### Crystals of space group P-6m2 and their volume per atom, density and formation energy

For 10 crystals of space group P-6m2, this entry gives volume per atom, density and formation energy as obtained from r2SCAN+SOC calculations in the unnamed plane-wave code. Being fixed by the formula, the mean atomic mass is listed for reference and was not calculated.

| crystal | mean atomic mass (u) | volume per atom (Å³) | density (g/cm³) | formation energy (eV/atom) |
|---|---|---|---|---|
| Ta2W3C5 | 97 | 10.795 | 14.974 | -0.2477 |
| Hf2Pb2P3Cl3 | 97 | 23.082 | 6.983 | -0.7044 |
| Ta2P3 | 91 | 16.911 | 8.932 | -0.7182 |
| TaInS2 | 90 | 20.881 | 7.155 | -1.0220 |
| W3MoN4 | 88 | 10.168 | 14.362 | -0.2105 |
| W3Mo2C5 | 80 | 10.383 | 12.850 | -0.2098 |
| TaNb5N6 | 61 | 10.643 | 9.485 | -1.3008 |
| HfNb5N6 | 61 | 10.796 | 9.319 | -1.3873 |
| CaLiSn | 55 | 25.011 | 3.668 | -0.6442 |
| ZrNb5N6 | 53 | 10.856 | 8.156 | -1.3941 |

In this set the density is highest for Ta2W3C5 (14.974 g/cm³) and lowest for CaLiSn (3.668 g/cm³). Crystals with a higher density tend to have a smaller volume per atom.

Against the trend, Ta2W3C5 combines a higher density than W3Mo2C5 (14.974 g/cm³ versus 12.850 g/cm³) with a larger volume per atom (10.795 Å³ versus 10.383 Å³). Density is mean atomic mass over volume per atom. For Ta2W3C5 the volume per atom is larger than for W3Mo2C5, but the mean atomic mass, 97 u against 80 u, is larger by more, so Ta2W3C5 ends up denser. The 3 crystals that contain tungsten have a mean density of 14.062 g/cm³. The others average 7.671 g/cm³.